## Computed values of ionisation energy and mean nearest-neighbour distance, films with (110) faces that contain tellurium

Listed below are the ionisation energy and mean nearest-neighbour distance of 17 films with (110) faces that contain tellurium, as calculated with PBEsol in GPAW.

| crystal | crystal structure | film | ionisation energy (eV) | mean nearest-neighbour distance (Å) |
|---|---|---|---|---|
| BaTe(110) | rock salt | 14.8 Å | 3.978 | 3.39 |
| SrTe(110) | – | 9 Å, Sr at the surface | 4.257 | 3.21 |
| CaTe(110) | rock salt | 20.0 Å | 4.318 | 3.11 |
| SnPbTe2(110) | P4/mmm | 9.5 Å | 4.091 | 3.08 |
| Pb2TeS(110) | P4/mmm | 12.6 Å | 4.480 | 2.88 |
| Pb5TeSe4(110) | C2/m | 8.2 Å | 4.681 | 2.84 |
| Sn4Pb2Te3Se3(110) | P2/m | 7.6 Å | 4.858 | 2.82 |
| CdTe(110) | – | 14 Å, Te at the surface | 5.243 | 2.77 |
| NbBiTe4(110) | Imma | 5.7 Å | 4.635 | 2.70 |
| Hg2TeSe(110) | Pmc2_1 | 7.8 Å | 5.096 | 2.64 |
| Cd2TeSe(110) | – | 9 Å, Te at the surface | 5.223 | 2.63 |
| ZnCdTe2(110) | I-42d | 6.7 Å | 5.263 | 2.62 |
| GaCuTe2(110) | I-42d | 8.5 Å | 4.759 | 2.53 |
| CuTe2I(110) | P2_1/c | 8.0 Å | 5.128 | 2.52 |
| Ti3Sn3Te2S10(110) | – | 8 Å, Te at the surface | 5.579 | 2.42 |
| Ga2Cu2Te3S(110) | – | 8 Å, S at the surface | 5.039 | 2.41 |
| Zn5Te2S3(110) | – | 10 Å, Te at the surface | 4.605 | 2.32 |

The mean nearest-neighbour distance and the ionisation energy tend to move in opposite directions: where the mean nearest-neighbour distance is larger, the ionisation energy is usually lower. An exception: CdTe(110) has a mean nearest-neighbour distance of 2.77 Å and Zn5Te2S3(110) one of 2.32 Å, so the mean nearest-neighbour distance of CdTe(110) is larger. Even so, the ionisation energy of CdTe(110) (5.243 eV) is higher than that of Zn5Te2S3(110) (4.605 eV). Of all crystals here, BaTe(110) comes out with the lowest ionisation energy, 3.978 eV. At the other end is Ti3Sn3Te2S10(110), with 5.579 eV. If you take only the 3 crystals that contain cadmium, the mean ionisation energy is 5.243 eV, compared with 4.679 eV for the rest.